Computed change in volume per atom, density of states near the Fermi level and maximum atomic spin moment of point defects in crystals that contain iron

The table below holds calculated values of change in volume per atom, density of states near the Fermi level and maximum atomic spin moment for 21 point defects in crystals that contain iron. All of them come from PBEsol runs in VASP 6.6.1.

| crystal | crystal structure | defect | change in volume (%) | DOS within 0.4 eV of the Fermi level (states/eV per atom) | max. spin moment of an atom (μB) |
|---|---|---|---|---|---|
| FeCoNi | P3m1 | Pt-doped, cell of 27 atoms | 1.80 | 1.2 | 2.426 |
| TaFe2 | P6_3/mmc | 12.5% Zn | 3.45 | 1.1 | 1.354 |
| Fe4CoNi3 | Cmmm | 8.33% Pt | 1.73 | 1.1 | 2.547 |
| FeCo2Ni | P4/mmm | 25% Al | 0.43 | 1.1 | 2.494 |
| FeSe | NiAs type | 12.5% As | -1.65 | 1.0 | 1.628 |
| Fe2As | P4/nmm | Zn-doped, cell of 24 atoms | 0.03 | 1.0 | 1.973 |
| FeCo4Ni | P3m1 | 25% Ga, +1% biaxial strain in the (0001) plane | 0.75 | 1.0 | 2.325 |
| InFeNi6 | P4/mmm | 16.7% Co | 0.01 | 1.0 | 2.763 |
| LuFe2 | cubic Laves | Cu-doped, cell of 24 atoms | 1.04 | 1.0 | 1.748 |
| FePd | R-3m | Ni-doped, cell of 32 atoms | -0.20 | 0.9 | 2.880 |
| Fe3Co | P4/mmm | 25% Mn | -0.63 | 0.9 | 2.364 |
| Fe4CoNiPt2 | Cm | 25% Ag | 0.45 | 0.9 | 2.761 |
| Fe | bcc | 3.12% Ta | 1.90 | 0.9 | 2.281 |
| MnFeNi6 | Fm-3m | Pd-doped, cell of 32 atoms | 1.46 | 0.9 | 3.232 |
| Fe3Si | Fm-3m | Al-doped, cell of 32 atoms | 0.90 | 0.9 | 2.451 |
| Fe2Co3Cu3 | P-4m2 | 8.33% Ni | 0.03 | 0.8 | 2.649 |
| KFe2As2 | I4/mmm | Zn-doped, cell of 25 atoms | 1.76 | 0.7 | 1.662 |
| Fe3NiB4 | Pm | 6.25% C | -0.38 | 0.7 | 0.909 |
| FeCoB2 | Amm2 | 25% Ni, +2% biaxial strain in the (100) plane | 0.22 | 0.6 | 0.961 |
| FeNiB2 | Amm2 | Co-doped, cell of 24 atoms | -0.44 | 0.5 | 0.788 |
| Li3Fe3TeO8 | R-3m | 6.25% P | 3.34 | 0.5 | 3.684 |

FeSe with 12.5% As shows the smallest change in volume per atom, -1.65 %, and TaFe2 with 12.5% Zn the largest, 3.45 %. Knowing the change in volume per atom tells us little about the density of states near the Fermi level here. The mean change in volume per atom is -0.20 % for the 3 crystals that contain boron and 0.92 % for all others. Fe4CoNi3 with 8.33% Pt and Zn-doped KFe2As2 have nearly the same change in volume per atom (1.73 % and 1.76 %) but clearly different densities of states near the Fermi level (1.1 states/eV per atom and 0.7 states/eV per atom).